Using the chgnet package, the Young's modulus, Debye temperature and mean nearest-neighbour distance were calculated at the CHGNet 0.3.0 level for 11 crystals that contain cadmium, and the values are summarised in the following table.

| crystal | Young's modulus (GPa) | elastic Debye temperature (K) | mean nearest-neighbour distance (Å) |
|---|---|---|---|
| MgCd3O4 (Pm-3m) | 118 | 359.68 | 2.3435 |
| ZnCd3Se4 (P-43m) | 15 | 109.24 | 2.5689 |
| MgCdO2 (P4/mmm) | 131 | 421.60 | 2.2700 |
| ZnCd3S4 (P-43m) | 31 | 180.69 | 2.4569 |
| La2CdNiO6 (R-3) | 89 | 307.23 | 2.0337 |
| Mg3CdO4 (Pm-3m) | 129 | 481.67 | 2.2221 |
| CaCdCo4O8 (F-43m) | 59 | 296.88 | 1.9865 |
| CdAl2O4 (spinel) | 147 | 496.23 | 1.9842 |
| Mg2Cd3Se5 (I-4m2) | 21 | 139.69 | 2.6453 |
| CdS (zinc blende) | 16 | 125.25 | 2.5720 |
| Mg2Cd3S5 (I-4m2) | 33 | 207.97 | 2.5129 |

The mean nearest-neighbour distance broadly decreases as the Debye temperature increases across the table. The comparison of MgCdO2 with CaCdCo4O8 runs counter to this trend. Although MgCdO2 has the higher Debye temperature of the two (421.60 K against 296.88 K), its mean nearest-neighbour distance is larger (2.2700 Å against 1.9865 Å). Mg2Cd3Se5 and ZnCd3Se4 likewise run against the trend, since Mg2Cd3Se5 has the higher Debye temperature (139.69 K against 109.24 K) but a larger mean nearest-neighbour distance (2.6453 Å against 2.5689 Å). Values of the mean nearest-neighbour distance range from 1.9842 Å for CdAl2O4 to 2.6453 Å for Mg2Cd3Se5.